# Table of effective hole mass and effective electron mass for crystals that contain aluminium

This table contains calculated effective hole mass and effective electron mass for 13 crystals that contain aluminium. Method: revTPSS. Code: VASP. Crystal structures were relaxed beforehand with PBEsol. The mean atomic mass is fixed by the formula and does not depend on the calculations.

| crystal | structure | hole mass (mₑ) | electron mass (mₑ) | mean atomic mass (u) |
|---|---|---|---|---|
| ScAl2GaN4 | Pm | 3.1 | 0.267 | 28.1 |
| YScAl3N5 | Cm | 0.6 | 0.412 | 28.5 |
| SrTiAl2O6 | P4/mmm | 0.6 | 0.870 | 28.5 |
| GaAlN2 | P-4m2 | 0.5 | 0.238 | 31.2 |
| YSc3AlN5 | Cm | 0.4 | 0.247 | 32.1 |
| Y2ScAlGa4N8 | P3m1 | 1.1 | 0.219 | 40.0 |
| AlGaIn2O6 | R3 | 1.9 | 0.219 | 42.2 |
| InAlN2 | Cm | 0.4 | 0.146 | 42.5 |
| Al3In2AsP4 | R3m | 0.3 | 0.336 | 50.9 |
| Al5SbAs4 | R3m | 0.3 | 0.315 | 55.6 |
| AlIn2AsP2 | P3m1 | 0.2 | 0.082 | 65.6 |
| AlInTeC | R3m | 0.2 | 0.074 | 70.4 |
| AlIn2Sb3 | Imm2 | 0.1 | 0.033 | 103.7 |

Crystals with a higher mean atomic mass tend to have a smaller effective electron mass. Counter to this, Al3In2AsP4 combines a higher mean atomic mass than GaAlN2 (50.9 u against 31.2 u) with a larger effective electron mass (0.336 mₑ against 0.238 mₑ). Comparison of Al5SbAs4 with Y2ScAlGa4N8 gives a further exception. For mean atomic mass, Al5SbAs4 gives 55.6 u and Y2ScAlGa4N8 gives 40.0 u, so Al5SbAs4 has the higher mean atomic mass. For effective electron mass, Al5SbAs4 gives 0.315 mₑ and Y2ScAlGa4N8 gives 0.219 mₑ, so the effective electron mass of Al5SbAs4 is larger. For the 6 members that contain indium, the mean effective electron mass is 0.148 mₑ. For all other members it is 0.367 mₑ.